Table of volume per atom and net spin moment per atom, crystals of space group P4/mbm

Below are 10 crystals of space group P4/mbm with their volume per atom and net spin moment per atom. Each value was computed in VASP 6.6.1 at the PBE+U level.

```
crystal    volume per atom (Å³)  net moment per atom (μB)
GdNi9Pb2                   14.2                     0.000
CsRb2CrF7                  19.3                     0.182
Rb2KMnF7                   18.0                     0.273
Rb3MnF7                    18.4                     0.273
BaLa2FeO5                  15.9                     0.444
Rb2NaFeF5                  19.8                     0.444
CsTl2FeF5                  21.5                     0.444
Rb3MnF5                    21.2                     0.556
Eu2InNi2                   22.9                     2.809
Gd2Ag2Pb                   25.6                     2.949
```

A larger net spin moment per atom usually goes with a larger volume per atom in this table. BaLa2FeO5 goes against this. Its net spin moment per atom is larger than that of CsRb2CrF7 (0.444 μB against 0.182 μB). Yet its volume per atom is smaller (15.9 Å³ against 19.3 Å³). Of all entries, Gd2Ag2Pb shows the largest net spin moment per atom, 2.949 μB. At the other end is GdNi9Pb2, with 0.000 μB.